**Point defects in crystals that contain calcium, computed change in volume per atom, maximum atomic spin moment, distance to the site's neighbours and gap between filled and empty levels**

Below are change in volume per atom, maximum atomic spin moment, distance to the site's neighbours and gap between filled and empty levels of 11 point defects in crystals that contain calcium. The values come from r2SCAN calculations run in the unnamed plane-wave code.

| crystal | crystal structure | defect | change in volume (%) | max. spin moment of an atom (μB) | mean distance to neighbours (Å) | gap between filled and empty levels (eV) |
|---|---|---|---|---|---|---|
| SrCaSb | I4/mmm | Si-doped, cell of 30 atoms | -1.4 | 0.03 | 3.31 | 0.000 |
| Ca2NCl | R-3m | Ge-doped, cell of 28 atoms | 6.4 | 0.32 | 2.78 | 0.359 |
| CaO | rock salt | 12.5% Ge | 12.2 | 0.85 | 2.65 | 0.000 |
| CaF2 | fluorite | 25% K | 7.7 | 0.13 | 2.55 | 0.000 |
| CaMoO4 | I4_1/a | Na-doped, cell of 48 atoms | 0.2 | 0.06 | 2.51 | 0.000 |
| CaWO4 | I4_1/a | Bi-doped, cell of 48 atoms | 0.6 | 0.18 | 2.45 | 0.000 |
| Ca3PbF8 | P4/mmm | Au-doped, cell of 48 atoms | -1.4 | 0.63 | 2.42 | 0.000 |
| CaO2 | C2/c | 12.5% Y | 0.4 | 0.23 | 2.36 | 0.000 |
| Ca2VO3 | C2/m | Cr-doped, cell of 48 atoms | 0.3 | 3.32 | 2.22 | 1.088 |
| CaFe2Si4O12 | C2 | N-doped, cell of 38 atoms | -0.3 | 3.97 | 1.72 | 1.062 |
| CaV2O5 | Pmmn | N-doped, cell of 32 atoms | -0.1 | 0.78 | 1.59 | 0.743 |

The largest maximum atomic spin moment in the table belongs to N-doped CaFe2Si4O12 (3.97 μB), the smallest to Si-doped SrCaSb (0.03 μB). The table shows a tendency for maximum atomic spin moment to follow gap between filled and empty levels. Crystals with a larger gap between filled and empty levels mostly have a larger maximum atomic spin moment. Ge-doped Ca2NCl and CaO with 12.5% Ge break the pattern. Gap between filled and empty levels: 0.359 eV for Ge-doped Ca2NCl, 0.000 eV for CaO with 12.5% Ge. Maximum atomic spin moment: 0.32 μB for Ge-doped Ca2NCl, 0.85 μB for CaO with 12.5% Ge, so the maximum atomic spin moment of Ge-doped Ca2NCl is smaller.